A table of outward shift of the neighbours, defect formation energy and maximum shift of a host atom for hafnium vacancies in crystals that contain nitrogen

Using VASP 6.6.1 with r2SCAN, I calculated the outward shift of the neighbours, defect formation energy and maximum shift of a host atom of 9 hafnium vacancies in crystals that contain nitrogen, and these are the values.

| crystal | crystal structure | defect | mean outward shift of neighbours (Å) | defect formation energy (eV) | max. shift of a host atom (Å) |
|---|---|---|---|---|---|
| Zr2Hf2TiN5 | C2/m | Hf vacancy, cell of 29 atoms | 0.118 | 2.2 | 0.165 |
| HfTi3N4 | R-3m | Hf vacancy, cell of 31 atoms | 0.070 | 2.2 | 0.089 |
| HfTi2N3 | P-3m1 | Hf vacancy, cell of 23 atoms | 0.081 | 2.4 | 0.107 |
| Hf4BN3 | Pm-3m | Hf vacancy (next to 6 N), cell of 31 atoms | 0.127 | 2.4 | 0.127 |
| ZrHfTiN3 | P3m1 | Hf vacancy, cell of 23 atoms | 0.107 | 2.7 | 0.136 |
| ZrHfN2 | P-6m2 | Hf vacancy, cell of 35 atoms | 0.122 | 3.9 | 0.126 |
| Hf2CN | P4/mmm | Hf vacancy (next to 2 C and 4 N), cell of 31 atoms | 0.111 | 4.1 | 0.116 |
| ZrHf3C2N2 | Pmm2 | Hf vacancy (site 3 of 3), cell of 31 atoms | 0.124 | 4.6 | 0.138 |
| Hf4C3N | Pm-3m | Hf vacancy (next to 6 C), cell of 31 atoms | 0.075 | 8.5 | 0.075 |

Most crystals with a larger outward shift of the neighbours also have a larger maximum shift of a host atom. Compared with the Hf vacancy in Zr2Hf2TiN5, the Hf vacancy in Hf4BN3 has a larger outward shift of the neighbours (0.127 Å against 0.118 Å) and still a maximum shift of a host atom that is smaller (0.127 Å against 0.165 Å).

I treat the defects as neutral and give their energies for exchange of atoms with the pure elements.